# A table of calculated band gaps for crystals that contain phosphorus

Using VASP 6.6.1 and r2SCAN+rVV10, we determined the band gaps of 13 crystals that contain phosphorus. The table summarizes these results. The geometries were taken from an earlier relaxation with PBE. The mean atomic mass was not a result of the calculations but followed from the chemical formula.

```
crystal	mean atomic mass (u)	band gap (eV)
Al2PN (R3m)	24.7	0.0
BaNa2MgPNO8 (P3)	27.2	5.0
Al4Ga4P3N5 (Pm)	34.4	0.0
AlGa2P2N (Imm2)	40.4	0.7
Y4PN3 (Pm-3m)	53.6	0.0
CoAsP (P2_1)	54.9	0.4
Al2In3P5 (R3m)	55.3	1.6
Cd2P3Cl (C2/c)	58.9	1.4
Ga3SbP2 (Imm2)	65.5	0.8
InP (wurtzite)	72.9	0.9
Ga3Sb2P (C222_1)	80.6	0.6
TaNbP2 (Pmm2)	84.0	0.0
Cr2BiP (P-6m2)	86.0	0.0
```

Within this set of crystals, the mean atomic mass showed no clear dependence on the band gap.